Below are SCAN values of maximum atomic spin moment and band gap for 6 crystals of three elements, all calculated with VASP 6.6.1. The geometries come from a prior relaxation with PBEsol.

```
crystal,max. spin moment of an atom (μB),band gap (eV)
NaMnCl3 (R-3),4.52,3.341
NbMnO4 (Cmmm),3.64,0.402
FeCoNi2 (Pmm2),3.04,0.000
Fe2NiRu (P2/m),2.92,0.000
KVS2 (R3m),1.87,0.371
KFe2As2 (I4/mmm),1.45,0.000
```

The maximum atomic spin moment is usually larger where the band gap is larger. KVS2 runs against this trend: its band gap is larger than that of FeCoNi2 (0.371 eV against 0.000 eV), yet its maximum atomic spin moment is smaller (1.87 μB against 3.04 μB). A mean band gap of 0.000 eV holds for the 3 crystals that contain iron, compared with 1.371 eV for the remaining ones.